In the table below, 7 point defects in crystals that contain oxygen are listed together with their gap between filled and empty levels and defect formation energy, which were calculated with PBEsol using VASP 6.6.1.

```
crystal,crystal structure,defect,gap between filled and empty levels (eV),defect formation energy (eV)
Ta3NbO10,Amm2,"Ta vacancy (site 3 of 3), cell of 27 atoms",0.078,18.5
SrCaTi2O6,I-42m,"Ti vacancy, cell of 39 atoms",0.000,15.5
Ba2LaSbO6,R-3,"Sb-on-La antisite, cell of 40 atoms",2.387,5.8
Mg4ZnO5,R-3m,"Li interstitial, cell of 41 atoms",0.000,3.4
MgO,wurtzite,"H interstitial, cell of 49 atoms",0.000,2.5
MnCr2O4,I4_1md,"Mn-on-Cr antisite, cell of 28 atoms",0.273,1.0
AlIn2Cu3O6,C2/m,"Al-on-Cu antisite (4-fold site), cell of 36 atoms",0.032,-0.7
```

In this set of crystals, the gap between filled and empty levels shows no clear dependence on the defect formation energy. The defects are neutral, and their energies refer to atoms exchanged with the pure elements.